Below are the distance to the site's neighbours and change in volume per atom of 8 point defects in crystals that contain mercury. All values were calculated with PET-OMat-S+D3(BJ) in UPET 0.3.1.

| crystal | crystal structure | defect | mean distance to neighbours (Å) | change in volume (%) |
|---|---|---|---|---|
| Hg2SiO4 | Fddd | Sb-doped, cell of 28 atoms | 1.92 | 3.704 |
| HgO | Pnma | 6.25% Bi | 2.30 | -1.138 |
| MgHgF4 | Cmmm | S-doped, −0.8% biaxial strain in the (100) plane, cell of 24 atoms | 2.37 | 1.205 |
| Mg2Zn2HgSe5 | I-4m2 | As-doped, cell of 50 atoms | 2.49 | 0.170 |
| MgHgSe2 | P3m1 | Au-doped, cell of 36 atoms | 2.59 | -0.043 |
| KHgAs | P6_3/mmc | 12.5% Sn | 2.72 | 1.798 |
| MgZnHgTe3 | Imm2 | 16.7% Cl | 2.85 | 1.412 |
| ZnHgSeS | Pmm2 | I-doped, cell of 32 atoms | 2.90 | 2.035 |

For these crystals, knowing the change in volume per atom says little about the distance to the site's neighbours. The change in volume per atom ranges from -1.138 % for HgO with 6.25% Bi to 3.704 % for Sb-doped Hg2SiO4.